## Computed density and volume per atom for crystals that contain bismuth

The table lists the density and volume per atom of 7 crystals that contain bismuth, calculated with PBE in the unnamed code. The mean atomic mass came from the formula, not from the calculations.

| crystal | structure | density (g/cm³) | mean atomic mass (u) | volume per atom (Å³) |
|---|---|---|---|---|
| In2BiSb | P-4m2 | 6.06 | 140.1 | 38.39 |
| In4BiSb3 | Amm2 | 5.73 | 129.2 | 37.43 |
| SiBi | rock salt | 7.74 | 118.5 | 25.42 |
| Ga4Bi3N | P-43m | 7.12 | 115.0 | 26.83 |
| BiC | rock salt | 10.84 | 110.5 | 16.93 |
| BBi | zinc blende | 8.66 | 109.9 | 21.07 |
| GaBiSe3 | P6_3/mmc | 6.98 | 103.1 | 24.54 |

On the whole, the density fell as the volume per atom rose, though not in every case. One exception was In2BiSb: its volume per atom was larger than that of In4BiSb3 (38.39 Å³ against 37.43 Å³), yet its density was higher (6.06 g/cm³ against 5.73 g/cm³). In2BiSb was denser than In4BiSb3 although it had the larger volume per atom, because its atoms were heavier on average (140.1 u against 129.2 u). For density, the extremes were BiC at 10.84 g/cm³ and In4BiSb3 at 5.73 g/cm³.